Calculated elastic constant C33 and elastic constant C12 of crystals of space group I-42m

For 8 crystals of space group I-42m, the table shows the elastic constant C33 and elastic constant C12. These were obtained from PET-OMat-S calculations in UPET 0.3.1.

| crystal | C33 (GPa) | C12 (GPa) |
|---|---|---|
| Mg2AlCuSe4 | 75 | 44.1 |
| AlFe6AsN2 | 248 | 77.3 |
| Li2Cu2WS4 | 74 | 33.2 |
| MgCu2SiS4 | 94 | 66.1 |
| Co4PtRuSi6 | 211 | 137.5 |
| Mg2AlCuTe4 | 57 | 31.7 |
| Mg2AlCuS4 | 90 | 54.4 |
| Zr2HfVO8 | 273 | 167.0 |

Most crystals with a higher elastic constant C33 also have a higher elastic constant C12. The rule is not strict. The tendency fails for AlFe6AsN2 and Co4PtRuSi6. Of the two, AlFe6AsN2 has the higher elastic constant C33, with 248 GPa against 211 GPa. But the elastic constant C12 of AlFe6AsN2 is lower: 77.3 GPa against 137.5 GPa.

Consider Mg2AlCuS4 54.4 GPa, Mg2AlCuSe4 44.1 GPa, Mg2AlCuTe4 31.7 GPa. Only one element changes, going down its group. The elastic constant C12 drops each time. Among the crystals, 5 contain copper. Their mean elastic constant C12 is 45.9 GPa, against 127.3 GPa for the rest.